Below are 10 point defects in crystals that contain platinum with their change in volume per atom, distance to the site's neighbours and density of states near the Fermi level, as calculated in VASP 6.6.1 with BEEF-vdW.

```
crystal,crystal structure,defect,change in volume (%),mean distance to neighbours (Å),DOS within 0.4 eV of the Fermi level (states/eV per atom)
Pt2Sn3,P6_3/mmc,16.7% Ga,-3.65,3.0269,0.4
AuPt,R-3m,"Ni-doped, cell of 32 atoms",-0.71,2.8536,0.8
AlPt2,Pnma,12.5% Pd,-0.18,2.8309,0.4
Al3Pt2,P-3m1,"Ga-doped, cell of 45 atoms",0.18,2.6273,0.2
Al2Pt,antifluorite,"Zn-doped, cell of 24 atoms",0.20,2.6307,0.4
CuPt7,Fm-3m,"Au-doped, cell of 32 atoms",0.56,2.8238,1.2
PtSi,Pnma,"Zr-doped, cell of 32 atoms",1.14,2.7876,0.3
PtSn2,fluorite,"Au-doped, cell of 24 atoms",1.65,2.9318,0.4
CoPtO2,R-3m,25% Ag,1.86,2.1401,0.3
Pt3Sn4,R-3m,25% Pb,3.51,3.0115,0.4
```

Of all crystals in the table, Pt3Sn4 with 25% Pb has the largest change in volume per atom (3.51 %) and Pt2Sn3 with 16.7% Ga the smallest change in volume per atom (-3.65 %). The density of states near the Fermi level and the change in volume per atom show no obvious trend against each other in this set.